A table of crystals of three elements: mean nearest-neighbour distance, Young's modulus and transverse speed of sound

The table brings together 8 crystals of three elements and their mean nearest-neighbour distance, Young's modulus and transverse speed of sound, every figure the result of a calculation with Stillinger-Weber, run in LAMMPS 22 Jul 2025.

```
crystal	structure	mean nearest-neighbour distance (Å)	Young's modulus (GPa)	transverse speed of sound (km/s)
Cd5HgTe6	P3m1	2.80	49.44	1.7
Cd3HgTe4	P-43m	2.80	48.40	1.7
ZnCd2Te3	P3m1	2.72	52.79	1.9
Hg4Te3S	Pmm2	2.67	40.89	1.4
Cd5TeSe4	Imm2	2.64	71.19	2.2
Cd6TeS5	P3m1	2.54	89.43	2.7
ZnCdSe2	I-42d	2.51	77.37	2.3
Zn4Te3S	Cc	2.50	75.46	2.3
```

Cd6TeS5 has the highest Young's modulus in the table, 89.43 GPa, and Hg4Te3S the lowest Young's modulus, 40.89 GPa. Where the transverse speed of sound is higher, the Young's modulus is usually higher as well. Among the 3 crystals that contain mercury, the mean Young's modulus comes to 46.24 GPa, whereas the other crystals average 73.25 GPa.